# Calculated ionisation energy, electron affinity and minimum direct gap of films with (110) faces

Calculations with HSE03 in VASP were carried out for 13 films with (110) faces, and the resulting ionisation energy, electron affinity and minimum direct gap are tabulated below. All structures used here had been relaxed beforehand, with PBE.

| crystal | crystal structure | film | ionisation energy (eV) | electron affinity (eV) | minimum direct gap (eV) |
|---|---|---|---|---|---|
| GePbSe2(110) | P4/mmm | 14.9 Å | 4.60 | 3.8 | 0.77 |
| YScN2(110) | P4/mmm | 9.5 Å | 3.60 | 2.7 | 0.93 |
| GaSb(110) | zinc blende | 6.6 Å | 4.87 | 4.3 | 0.93 |
| Li3As(110) | Fm-3m | 6.5 Å | 4.45 | 3.3 | 1.15 |
| ScInN2(110) | P4/mmm | 9.2 Å | 4.19 | 3.6 | 1.21 |
| InCuTe2(110) | I-42d | 8.9 Å | 5.18 | 3.9 | 1.26 |
| InSb(110) | zinc blende | 4.7 Å | 5.11 | 3.6 | 1.76 |
| ZnGeP2(110) | I-42d | 3.9 Å | 6.08 | 4.2 | 1.87 |
| MgO(110) | rock salt | 16.5 Å | 5.60 | 2.4 | 3.23 |
| AlN(110) | zinc blende | 7.8 Å | 6.17 | 2.9 | 3.64 |
| BN(110) | zinc blende | 9.0 Å | 7.43 | 4.0 | 3.90 |
| RbKIBr(110) | P4/mmm | 10.6 Å | 6.36 | 1.6 | 4.78 |
| CsRbClF(110) | P4mm | 6.3 Å | 6.61 | 1.1 | 5.54 |

The minimum direct gap ranges from 0.77 eV for GePbSe2(110) to 5.54 eV for CsRbClF(110). On the whole, a higher ionisation energy is accompanied by a larger minimum direct gap, though some exceptions occur. The trend does not hold for GaSb(110) and ScInN2(110): although GaSb(110) has the higher ionisation energy of the two (4.87 eV against 4.19 eV), its minimum direct gap of 0.93 eV is smaller than the 1.21 eV of ScInN2(110).